For 10 crystals of space group R3m, the formation energy and Fermi velocity were calculated with r2SCAN using GPAW, and the results are collected in the following table. Of the quantities in the table, the mean atomic mass is the one that follows from the formula rather than from a calculation.

| crystal | mean atomic mass (u) | formation energy (eV/atom) | mean Fermi velocity (×10⁵ m/s) |
|---|---|---|---|
| MoSiC2 | 37.0 | 0.2268 | 3.102 |
| CaSiGe | 46.9 | -0.4740 | 4.080 |
| CrMoSiC | 47.0 | -0.0225 | 3.179 |
| NbMoSiC | 57.2 | -0.2518 | 3.632 |
| TaSiC2 | 58.3 | -0.0094 | 3.775 |
| CuSbS2 | 62.4 | -0.0565 | 4.681 |
| CdCuSe2 | 83.5 | -0.3920 | 4.063 |
| CuSbSe2 | 85.8 | -0.0115 | 4.163 |
| AgAuSeS | 104.0 | 0.1118 | 4.689 |
| CuSbTe2 | 110.1 | 0.0938 | 4.110 |

The Fermi velocity and the mean atomic mass broadly rise together. Where the Fermi velocity is higher, the mean atomic mass is usually higher too. A counterexample is provided by CaSiGe, whose Fermi velocity of 4.080 ×10⁵ m/s is higher than the 3.632 ×10⁵ m/s of NbMoSiC, while its mean atomic mass of 46.9 u is lower than that of NbMoSiC, which is 57.2 u. Likewise, CuSbS2 does not follow the tendency when set beside CuSbTe2. Its Fermi velocity of 4.681 ×10⁵ m/s is higher than the 4.110 ×10⁵ m/s of CuSbTe2, while its mean atomic mass, at 62.4 u, is lower than the 110.1 u of CuSbTe2. Comparing CaSiGe with CdCuSe2 is instructive here: their Fermi velocity differs only slightly, 4.080 ×10⁵ m/s against 4.063 ×10⁵ m/s, while their mean atomic mass is clearly different, 46.9 u against 83.5 u. Some of these crystals exist only on paper, and calculations of this kind do not reveal whether they can be made.